This memo covers 10 crystals that contain tantalum. Their mean nearest-neighbour distance and density were calculated with the unnamed code using r2SCAN, and the results are tabulated below.

| crystal | structure | mean nearest-neighbour distance (Å) | density (g/cm³) |
|---|---|---|---|
| TaW | P2/m | 2.750 | 18.020 |
| TiTa8NbMo2 | P-1 | 2.764 | 14.062 |
| Ta2In3 | P4/m | 2.883 | 11.788 |
| HfTaW2Si4 | Pm | 2.518 | 11.560 |
| Ta2NbC3 | P-62c | 2.161 | 11.175 |
| TiTa2VC2 | P3m1 | 2.128 | 10.416 |
| TaVMo8Si3Ge3 | C2 | 2.534 | 9.256 |
| TiTaNb2C4 | P4mm | 2.180 | 8.757 |
| TaNb2WO8 | P-1 | 1.994 | 8.116 |
| TaVSi2P2 | P4mm | 2.486 | 6.842 |

- The highest density belongs to TaW (18.020 g/cm³) and the lowest to TaVSi2P2 (6.842 g/cm³).
- The data suggest that the mean nearest-neighbour distance is generally larger for crystals with a higher density.
- This does not hold for every pair. TiTa2VC2 has the higher density (10.416 g/cm³ against 6.842 g/cm³ for TaVSi2P2), yet its mean nearest-neighbour distance is smaller: 2.128 Å against 2.486 Å.
- The 3 crystals that contain vanadium have a mean density of 8.838 g/cm³, against 11.925 g/cm³ for the remainder.